**Computed outward shift of the neighbours, maximum shift of a host atom and defect formation energy across indium vacancies**

We report here the outward shift of the neighbours, maximum shift of a host atom and defect formation energy of 6 indium vacancies. Each value comes from a PET-OMat-S calculation run in UPET.

\begin{tabular}{lrrrrr}
\hline
crystal & crystal structure & defect & mean outward shift of neighbours (Å) & max. shift of a host atom (Å) & defect formation energy (eV) \\
\hline
InBiO3 & R32 & In vacancy, cell of 29 atoms & 0.30 & 0.40 & 4.77 \\
AlIn2N3 & P3m1 & In vacancy (site 2 of 2), cell of 23 atoms & 0.15 & 0.17 & 5.59 \\
Al2GaIn3N6 & P31m & In vacancy, cell of 35 atoms & 0.07 & 0.23 & 5.76 \\
GaInAsP & R3m & In vacancy, cell of 27 atoms & -0.44 & 0.57 & 2.42 \\
AlInB2P4 & R3m & In vacancy, cell of 31 atoms & -0.52 & 0.69 & -0.56 \\
GaIn5Se6 & – & In vacancy (site 4 of 5), sheet, cell of 35 atoms & -0.66 & 1.01 & 1.78 \\
\hline
\end{tabular}

There is a general tendency for the maximum shift of a host atom to be smaller in crystals whose defect formation energy is higher. Against this trend, the In vacancy in Al2GaIn3N6 has a higher defect formation energy than the In vacancy in AlIn2N3 (5.76 eV versus 5.59 eV), and still the maximum shift of a host atom of the In vacancy in Al2GaIn3N6 is larger: 0.23 Å against 0.17 Å. The mean maximum shift of a host atom is 0.66 Å for the crystals outside the group of 3 that contain aluminium, and 0.36 Å within that group.